**Table of maximum atomic spin moment, mean nearest-neighbour distance, work function and density of states near the Fermi level for films with (10-10) faces**

The following table gives calculated maximum atomic spin moment, mean nearest-neighbour distance, work function and density of states near the Fermi level for 14 films with (10-10) faces. The calculations used PBE as implemented in VASP 6.6.1.

| crystal | crystal structure | film | max. spin moment of an atom (μB) | mean nearest-neighbour distance (Å) | work function (eV) | DOS within 0.2 eV of the Fermi level (states/eV per atom) |
|---|---|---|---|---|---|---|
| MnCrSe2(10-10) | P-3m1 | 9.9 Å | 4.0 | 2.61 | 4.640 | 0.6 |
| Ni2Pd(10-10) | CdI2 type | 9.1 Å | 0.8 | 2.46 | 4.813 | 1.6 |
| Co4Ru(10-10) | – | 11 Å, Ru at the surface | 1.7 | 2.48 | 4.885 | 1.2 |
| Ni(10-10) | – | 9 Å, Ni at the surface | 0.7 | 2.44 | 4.941 | 1.9 |
| Co(10-10) | hcp | 13.0 Å | 1.8 | 2.45 | 4.713 | 0.9 |
| FeSe(10-10) | NiAs type | 6.6 Å | 2.7 | 2.41 | 5.061 | 1.1 |
| CrSe(10-10) | NiAs type | 9.8 Å | 3.7 | 2.63 | 4.593 | 0.4 |
| CoRu(10-10) | P-3m1 | 6.9 Å | 1.8 | 2.48 | 4.728 | 1.3 |
| Mn3Bi2As(10-10) | – | 11 Å, As at the surface | 3.6 | 2.74 | 4.539 | 0.5 |
| ZnCo(10-10) | NiAs type | 4.5 Å | 1.5 | 2.41 | 4.551 | 1.0 |
| Co2Rh(10-10) | CdI2 type | 9.0 Å | 1.9 | 2.44 | 4.619 | 1.3 |
| CoRh(10-10) | NiAs type | 4.6 Å | 1.9 | 2.48 | 4.908 | 1.4 |
| FeCo4(10-10) | – | 11 Å, Fe at the surface | 2.8 | 2.46 | 4.544 | 1.0 |
| CoPd(10-10) | R-3m | 3.9 Å | 2.1 | 2.50 | 4.690 | 1.3 |

Among the crystals listed, MnCrSe2(10-10) has the largest maximum atomic spin moment, at 4.0 μB, and Ni(10-10) the smallest maximum atomic spin moment, at 0.7 μB. Crystals with a higher density of states near the Fermi level generally have a smaller maximum atomic spin moment. One departure from the trend concerns Co2Rh(10-10) and ZnCo(10-10). The density of states near the Fermi level is 1.3 states/eV per atom for Co2Rh(10-10) and 1.0 states/eV per atom for ZnCo(10-10), while the maximum atomic spin moment is 1.9 μB and 1.5 μB respectively, so the maximum atomic spin moment of Co2Rh(10-10) is larger.